The table lists ionisation energy and band gap for 11 films with (0001) faces. All values were calculated with r2SCAN in VASP. The structures were relaxed beforehand with PBEsol.

```
crystal,crystal structure,film,ionisation energy (eV),band gap (eV)
CO2(0001),P3_121,4.6 Å,9.711,6.1
SiO2(0001),P3_221,5.5 Å,8.590,4.1
Al2O3(0001),R-3c,6.5 Å,7.367,5.9
GdCl3(0001),P6_3/m,6.1 Å,7.292,2.8
MgGeO3(0001),R-3,18.3 Å,6.127,4.5
In2O3(0001),R-3c,4.9 Å,5.779,1.7
Rh2O3(0001),R-3c,4.6 Å,4.973,0.2
Al3InO6(0001),–,"9 Å, In at the surface",4.659,2.5
Ge(0001),P6_3/mmc,"19.7 Å, H-capped",4.404,0.4
CaMg2Sb2(0001),P-3m1,22.4 Å,3.985,1.4
CaMg2Bi2(0001),P-3m1,22.8 Å,3.853,1.2
```

The trend is positive. A higher ionisation energy usually comes with a larger band gap. Rh2O3(0001) goes against this trend. Its ionisation energy is higher than that of CaMg2Sb2(0001), 4.973 eV against 3.985 eV. Yet its band gap is smaller, 0.2 eV against 1.4 eV. CO2(0001) has the highest ionisation energy in the table: 9.711 eV. CaMg2Bi2(0001) has the lowest: 3.853 eV. Compare Al2O3(0001) and GdCl3(0001). Their ionisation energies are 7.367 eV and 7.292 eV, nearly equal. Their band gaps are 5.9 eV and 2.8 eV, clearly apart.